Mean nearest-neighbour distance and density across crystals of two elements

This brief covers 15 crystals of two elements. The mean nearest-neighbour distance and density in the table come from my r2SCAN+rVV10 calculations in VASP 6.6.1. The mean atomic mass is not a calculated result. It follows directly from the formula.

```
crystal     structure  mean nearest-neighbour distance (Å)  density (g/cm³)  mean atomic mass (u)
PbTe             Cmcm                               3.0134            8.184                 167.4
PtBi2          I4/mmm                               2.9641           13.615                 204.3
Ag3Sb            Pmm2                               2.9092            9.538                 111.3
SrPd5          P6/mmm                               2.7576            9.328                 103.3
Ta3Sn           Pm-3n                               2.7228           14.846                 165.4
InCu3      Cu3Au type                               2.6853            9.261                  76.4
NiBi        NiAs type                               2.6591           11.664                 133.8
TiSi             Cmmm                               2.6369            4.403                  38.0
Ge5Sn3          P-43m                               2.5520            5.521                  89.9
HfS2           P6_3mc                               2.5371            5.964                  80.9
GaAs         wurtzite                               2.4435            5.328                  72.3
Na2O     antifluorite                               2.3686            2.515                  20.7
SiS2        CdI2 type                               2.3042            2.796                  30.7
HgO            P3_221                               2.0678           11.176                 108.3
ZnO       zinc blende                               1.9697            5.742                  40.7
```

- The mean nearest-neighbour distance and the mean atomic mass tend to rise together in this table.
- TiSi and HgO do not fit the tendency. With 2.6369 Å against 2.0678 Å, TiSi has the larger mean nearest-neighbour distance, while its mean atomic mass of 38.0 u is lower than the 108.3 u of HgO.
- PbTe has the largest mean nearest-neighbour distance here (3.0134 Å), while ZnO has the smallest (1.9697 Å).
- I note that Ta3Sn and InCu3 are close in mean nearest-neighbour distance, 2.7228 Å versus 2.6853 Å, yet far apart in mean atomic mass, 165.4 u versus 76.4 u.